Below are 8 point defects in crystals that contain tin. Their density of states near the Fermi level, distance to the site's neighbours and change in volume per atom come from LAK calculations carried out in VASP.

| crystal | crystal structure | defect | DOS within 0.4 eV of the Fermi level (states/eV per atom) | mean distance to neighbours (Å) | change in volume (%) |
|---|---|---|---|---|---|
| CuAuSnBi | Pmm2 | 25% Pb | 0.403 | 3.0669 | 1.8 |
| V3Sn | Pm-3n | 16.7% Mo | 1.022 | 2.9179 | 1.3 |
| Si4GeSn3 | P2 | 25% Bi | 0.199 | 2.8435 | 12.6 |
| IrSn2 | fluorite | 25% Sb | 0.249 | 2.7817 | 0.9 |
| Si6SnC | R3m | Bi-doped, cell of 32 atoms | 0.118 | 2.5779 | 0.9 |
| SiGeSn | P3m1 | 25% Ga | 0.175 | 2.5401 | -3.4 |
| SiSn | Cm | 25% Ga | 0.229 | 2.5253 | -6.0 |
| Ge3Sn | P6_3mc | 12.5% Al | 0.104 | 2.5194 | -1.5 |

The change in volume per atom ranges from -6.0 % for SiSn with 25% Ga to 12.6 % for Si4GeSn3 with 25% Bi. A larger distance to the site's neighbours tends to go with a larger change in volume per atom in this table. For CuAuSnBi with 25% Pb and Si4GeSn3 with 25% Bi, the distance to the site's neighbours is 3.0669 Å and 2.8435 Å, and the change in volume per atom is 1.8 % and 12.6 %. Here the crystal with the larger distance to the site's neighbours has the smaller change in volume per atom, against the tendency.